**Maximum zone-centre phonon frequency without LO shift and density for a set of crystals of space group P-6m2**

In this exercise we work with 8 crystals of space group P-6m2, whose maximum zone-centre phonon frequency without LO shift and density were computed at the PET-OMat-S level in UPET 0.3.1.

```
crystal     max. phonon at Γ, no LO shift (cm⁻¹)  density (g/cm³)
ZrVC2                                     705.73              5.3
TiTa4N5                                   613.33             13.0
MgGa2C2                                   767.96              4.5
Zr6GaSn                                   208.77              7.1
NaSmNi4Si2                                377.80              5.7
Sr2AgAuP2                                 231.49              6.3
Sc2BeP2S                                  909.18              2.5
AgAu4Sn                                   132.03             14.6
```

At the top of the range stands AgAu4Sn, with a density of 14.6 g/cm³. At the bottom stands Sc2BeP2S, with 2.5 g/cm³. Density and maximum zone-centre phonon frequency without LO shift tend to move in opposite directions here, a higher density mostly coming with a lower maximum zone-centre phonon frequency without LO shift. TiTa4N5 runs against this trend. Its density is higher than that of Sr2AgAuP2 (13.0 g/cm³ against 6.3 g/cm³), yet its maximum zone-centre phonon frequency without LO shift is higher (613.33 cm⁻¹ against 231.49 cm⁻¹).